Band gap, lattice parameter c and formation energy of crystals of space group P31m that contain phosphorus

The table below collects the band gap, lattice parameter c and formation energy for 9 crystals of space group P31m that contain phosphorus, computed with PBE in the unnamed plane-wave code. Unlike the other columns, the mean atomic mass follows from the formula alone.

```
crystal        mean atomic mass (u)  band gap (eV)   c (Å)  formation energy (eV/atom)
Ga6As3PN2                      58.5          0.000  6.1905                       -0.17
In6Sb3As2P                    102.9          0.000  7.4071                       -0.14
Ga6Sb3AsP2                     76.7          0.000  6.8746                       -0.21
Al5InP3N3                      32.1          0.000  5.9431                       -0.48
AlGa5P6                        46.8          1.403  6.3944                       -0.46
In6Sb3AsP2                     99.3          0.000  7.3678                       -0.13
Al6Sb3AsP2                     55.3          0.252  6.8645                       -0.31
AlB2Sb3P6                      50.0          0.000  7.2015                        0.08
Al3In3Sb2AsP3                  69.7          0.000  7.0188                       -0.22
```

If we look down the lattice parameter c column, In6Sb3As2P has the largest lattice parameter c, 7.4071 Å, while Al5InP3N3 has the smallest lattice parameter c, 5.9431 Å. There's a trend here: go to a larger lattice parameter c and the formation energy tends to be higher too. Not every pair fits. With 7.4071 Å, In6Sb3As2P has a larger lattice parameter c than AlB2Sb3P6 (7.2015 Å), and still its formation energy of -0.14 eV/atom is lower than that of AlB2Sb3P6, 0.08 eV/atom. Next, Al6Sb3AsP2 and Ga6As3PN2 give us one more exception. Even though Al6Sb3AsP2 has the larger lattice parameter c (6.8645 Å, compared with 6.1905 Å for Ga6As3PN2), the formation energy of Al6Sb3AsP2 is lower, at -0.31 eV/atom against -0.17 eV/atom.